## The longitudinal speed of sound, shear modulus and product of resistivity and mean free path of crystals that contain aluminium from calculation

Each row of the table is one of 11 crystals that contain aluminium. The columns give the longitudinal speed of sound, shear modulus and product of resistivity and mean free path. All entries were obtained with PBEsol in the unnamed code.

| crystal | structure | longitudinal speed of sound (km/s) | shear modulus (GPa) | resistivity × mean free path (×10⁻¹⁶ Ω m²) |
|---|---|---|---|---|
| Al2RhMo | P4/mmm | 6.59 | 99.11 | 7.865 |
| TiAl | NiAs type | 6.69 | 44.59 | 8.007 |
| NbAlPtRu | P4mm | 5.43 | 89.53 | 8.903 |
| TaAlCoIr | P4mm | 5.31 | 116.66 | 9.042 |
| AlGaAu | half-Heusler | 4.00 | 28.47 | 10.054 |
| Nb3AlRu2 | P4/mmm | 5.74 | 74.20 | 10.610 |
| AlCuPt2 | I-4m2 | 4.36 | 44.77 | 10.626 |
| TaAl2Ru3 | P4/mmm | 6.15 | 123.82 | 13.627 |
| AlWC2 | P3m1 | 5.95 | 64.33 | 15.014 |
| TaAl2Cu | P4/mmm | 5.72 | 93.70 | 15.298 |
| NbAlCO | P3m1 | 6.93 | 61.69 | 31.109 |

The product of resistivity and mean free path and the longitudinal speed of sound show no clear relation in this table. Compare Nb3AlRu2 with AlCuPt2. Their products of resistivity and mean free path nearly match, 10.610 ×10⁻¹⁶ Ω m² against 10.626 ×10⁻¹⁶ Ω m². Their longitudinal speeds of sound, 5.74 km/s and 4.36 km/s, are clearly apart. Sorted by product of resistivity and mean free path, the table starts with Al2RhMo at 7.865 ×10⁻¹⁶ Ω m². It ends with NbAlCO at 31.109 ×10⁻¹⁶ Ω m².